**Calculated surface energy, work function and density of states near the Fermi level of films with (010) faces**

Below are calculated values for 8 films with (010) faces. The table gives the surface energy, work function and density of states near the Fermi level, computed with PBE in VASP 6.6.1.

<table>
<tr><th>crystal</th><th>crystal structure</th><th>film</th><th>surface energy (J/m²)</th><th>work function (eV)</th><th>DOS within 0.2 eV of the Fermi level (states/eV per atom)</th></tr>
<tr><td>Ti2NbN3(010)</td><td>Immm</td><td>8.6 Å</td><td>1.27</td><td>2.8</td><td>0.5</td></tr>
<tr><td>W2MoSi5Ge(010)</td><td>Cm</td><td>4.6 Å</td><td>2.02</td><td>4.6</td><td>0.6</td></tr>
<tr><td>Ti3CoPd2Ge3(010)</td><td>Amm2</td><td>11.5 Å</td><td>1.87</td><td>3.9</td><td>0.8</td></tr>
<tr><td>TaW(010)</td><td>Cmmm</td><td>11.6 Å</td><td>2.71</td><td>4.8</td><td>0.8</td></tr>
<tr><td>ZrTiN(010)</td><td>Cmmm</td><td>15.4 Å</td><td>2.42</td><td>3.3</td><td>0.8</td></tr>
<tr><td>TiNbAl6(010)</td><td>C2/m</td><td>3.8 Å</td><td>1.87</td><td>4.2</td><td>0.9</td></tr>
<tr><td>Ba2InBi(010)</td><td>Amm2</td><td>5.3 Å</td><td>0.54</td><td>2.4</td><td>1.6</td></tr>
<tr><td>CaLa5(010)</td><td>C2/m</td><td>3.8 Å</td><td>0.84</td><td>2.9</td><td>2.2</td></tr>
</table>

In general, a higher surface energy goes with a larger work function. ZrTiN(010) and TiNbAl6(010) break the tendency. With 2.42 J/m², ZrTiN(010) has a higher surface energy than TiNbAl6(010), which has 1.87 J/m². Yet the work function of ZrTiN(010), 3.3 eV, is smaller than that of TiNbAl6(010), 4.2 eV.